# Results for crystals that contain carbon: Debye temperature and volume per atom

Calculated values of Debye temperature and volume per atom are reported here for 12 crystals that contain carbon. All calculations used PET-MAD-S 1.6 as implemented in UPET.

```
crystal    structure  elastic Debye temperature (K)  volume per atom (Å³)
TiSi4C5          R3m                            945                 10.88
ZrSi4C5          I-4                            757                 11.37
Hf2WCN2         P3m1                            523                 11.39
Zr2CN           Pmmn                            679                 12.54
Zr2CN         P4/mmm                            679                 12.60
Zr8SiCN6        C2/m                            595                 13.09
SiSn3C4        P-43m                            554                 14.46
HfNbSiC          R3m                            412                 14.69
Ti8SeC2S        C222                            448                 15.79
Ga2CS           P3m1                            460                 16.02
Si4Ge4PbC        R3m                            257                 20.96
GeSn2C           R3m                            287                 21.89
```

The highest Debye temperature in the table belongs to TiSi4C5 (945 K), the lowest to Si4Ge4PbC (257 K). Where the Debye temperature is higher, the volume per atom is usually smaller. Zr2CN (P4/mmm) and Hf2WCN2 do not follow this tendency. Zr2CN (P4/mmm) has the higher Debye temperature (679 K against 523 K), but its volume per atom is larger (12.60 Å³ against 11.39 Å³). Ga2CS and HfNbSiC also depart from the tendency. Ga2CS has the higher Debye temperature, 460 K compared with 412 K, but its volume per atom of 16.02 Å³ is larger than the 14.69 Å³ of HfNbSiC. Separating the 4 crystals that contain zirconium from the others gives mean Debye temperatures of 678 K and 486 K, respectively.